Formation energy and mean nearest-neighbour distance of crystals of space group P-6m2 that contain silicon

This table lists formation energy and mean nearest-neighbour distance for 10 crystals of space group P-6m2 that contain silicon, all calculated with PBEsol in the unnamed code.

| crystal | formation energy (eV/atom) | mean nearest-neighbour distance (Å) |
|---|---|---|
| ZrIr6Si3Ge3 | −0.38 | 2.49 |
| RuMo3Si4 | −0.44 | 2.47 |
| AlMo4SiN2 | −0.28 | 2.27 |
| ZrRu6Si3Ge3 | −0.32 | 2.47 |
| TaNi6Si4 | −0.60 | 2.28 |
| TiSi3O8 | −2.86 | 1.63 |
| Co4SiGe | −0.30 | 2.30 |
| Ti12In2SiSn | −0.29 | 2.82 |
| Co2Pd2SiGe | −0.23 | 2.43 |
| TaSiC2 | 0.30 | 2.01 |

The range of mean nearest-neighbour distance runs from 1.63 Å for TiSi3O8 up to 2.82 Å for Ti12In2SiSn. Between formation energy and mean nearest-neighbour distance there's no clear relation in this table.